**Calculated effective electron masses of crystals that contain tin**

The effective electron masses shown below were computed for 8 crystals that contain tin using mBJ in VASP. Before these calculations, the crystal structures had been relaxed with PBEsol. The mean atomic mass simply reflects the formula of each crystal and is not a calculated result.

| crystal | mean atomic mass (u) | electron mass (mₑ) |
|---|---|---|
| Si4SnC5 (Imm2) | 29.11 | 0.3 |
| SrTi2SnO6 (Amm2) | 39.81 | 1.0 |
| Zr2GeSnO8 (I-42m) | 41.81 | 0.6 |
| Ge5SnN8 (R-3m) | 42.42 | 0.2 |
| GeSnO4 (C2) | 42.56 | 0.7 |
| SnO2 (I-42d) | 50.24 | 0.7 |
| Sn3N4 (P6_3/m) | 58.88 | 0.2 |
| SrZrSnPbO6 (P4/mmm) | 60.07 | 0.5 |

The crystals Zr2GeSnO8 and Ge5SnN8 have nearly the same mean atomic mass, 41.81 u and 42.42 u, yet their effective electron masses differ clearly, at 0.6 mₑ and 0.2 mₑ. There is no evident connection here between the mean atomic mass and the effective electron mass.